**Calculated minimum direct gaps of crystals of space group Fm-3m that contain oxygen**

For 6 crystals of space group Fm-3m that contain oxygen, we calculated the minimum direct gaps with r2SCAN0, using the unnamed code. The results are collected in the table below. All structures were taken from an earlier relaxation with PBEsol. Unlike the calculated values, the mean atomic mass comes from the formula rather than from the calculations.

```
crystal    minimum direct gap (eV)  mean atomic mass (u)
YNbCd2O6                     1.662                  50.3
YNbPb2O6                     4.663                  69.2
Ba2ZrTiO6                    5.006                  51.0
Sr2ZrTiO6                    5.124                  41.0
TiSnPb2O6                    5.319                  67.7
Ba2YNbO6                     5.629                  55.2
```

We find no clear relation between the mean atomic mass and the minimum direct gap in this table. The minimum direct gap is largest for Ba2YNbO6 (5.629 eV) and smallest for YNbCd2O6 (1.662 eV).